Using VASP at the PBEsol level, we have calculated the maximum gap near the Fermi level and outward shift of the neighbours of 10 point defects in crystals that contain aluminium. The results are collected in the table below.

```
crystal   crystal structure                                                defect  max. gap near the Fermi level (eV)  mean outward shift of neighbours (Å)
AlGa4As5                R3m            Ga vacancy (site 1 of 4), cell of 29 atoms                               0.282                                  −0.3
Al2InSb3               P3m1            Al vacancy (site 2 of 2), cell of 23 atoms                               0.537                                  −0.3
YAl2InN4              P-42m                    Al-on-Y antisite, cell of 32 atoms                               1.308                                  −0.3
AlInAs2                 R3m  As vacancy (next to 3 Al and 1 In), cell of 27 atoms                               0.351                                  −0.2
InAlSb2                 R3m                   Al-on-In antisite, cell of 28 atoms                               0.482                                  −0.1
AlInBN3                  Cm      B-on-Al antisite (site 2 of 2), cell of 36 atoms                               0.759                                  −0.1
GaAlN2                 P3m1             N vacancy (site 4 of 6), cell of 47 atoms                               1.873                                  −0.1
AlGa2N3                P3m1     Al-on-Ga antisite (site 1 of 4), cell of 48 atoms                               2.388                                   0.0
AlB5N6                   R3             N vacancy (site 1 of 4), cell of 47 atoms                               2.250                                   0.1
AlBN2                   R3m                    Al-on-B antisite, cell of 28 atoms                               2.951                                   0.2
```

Values of the maximum gap near the Fermi level range from 0.282 eV for the Ga vacancy in AlGa4As5 to 2.951 eV for the Al-on-B antisite in AlBN2. On the whole, the data show a positive tendency, with a larger outward shift of the neighbours mostly found alongside a larger maximum gap near the Fermi level. The Al-on-Y antisite in YAl2InN4 and the Al-on-In antisite in InAlSb2 run counter to this tendency. The maximum gap near the Fermi level of the Al-on-Y antisite in YAl2InN4 (1.308 eV) exceeds that of the Al-on-In antisite in InAlSb2 (0.482 eV), whereas the outward shift of the neighbours of the Al-on-Y antisite in YAl2InN4 (−0.3 Å) is smaller than that of the Al-on-In antisite in InAlSb2 (−0.1 Å). A further exception is found for the Al vacancy in Al2InSb3 and the As vacancy in AlInAs2: the Al vacancy in Al2InSb3 has the larger maximum gap near the Fermi level of the two (0.537 eV against 0.351 eV), yet its outward shift of the neighbours (−0.3 Å) is smaller than that of the As vacancy in AlInAs2 (−0.2 Å).